**Calculated mean nearest-neighbour distance and density of states near the Fermi level of sheets that contain tellurium**

Listed here are the mean nearest-neighbour distance and density of states near the Fermi level of 16 sheets that contain tellurium, as obtained from r2SCAN+D3(BJ) calculations run in VASP.

| crystal | form | mean nearest-neighbour distance (Å) | DOS within 0.2 eV of the Fermi level (states/eV per atom) |
|---|---|---|---|
| GaSbTeSe2 | single layer | 2.683 | 0.09 |
| NbRhTe2Se2 | 2 layers | 2.577 | 0.12 |
| HfTe2 | 3 layers | 2.879 | 0.16 |
| W2Te3S | single layer | 2.592 | 0.19 |
| SnTeS | 4 layers | 2.728 | 0.24 |
| TiPtTe2Se2 | single layer | 2.568 | 0.26 |
| In2Te3 | single layer | 2.923 | 0.33 |
| CuTe | single layer | 2.586 | 0.33 |
| PtTe | 3 layers | 2.596 | 0.46 |
| HfTaTe4 | 4 layers | 2.818 | 0.47 |
| GeTeSe | 2 layers | 2.650 | 0.51 |
| PdPtTeS | 3 layers | 2.467 | 0.53 |
| NbWTe4 | single layer | 2.741 | 0.61 |
| VTe2 | 2 layers | 2.713 | 0.63 |
| Cu2TeS | 2 layers | 2.359 | 0.64 |
| NbTeSe | parallel, Se over Nb | 2.665 | 0.99 |

The density of states near the Fermi level ranges from 0.09 states/eV per atom for GaSbTeSe2 to 0.99 states/eV per atom for NbTeSe. Knowing the density of states near the Fermi level of a crystal in this table tells little about its mean nearest-neighbour distance.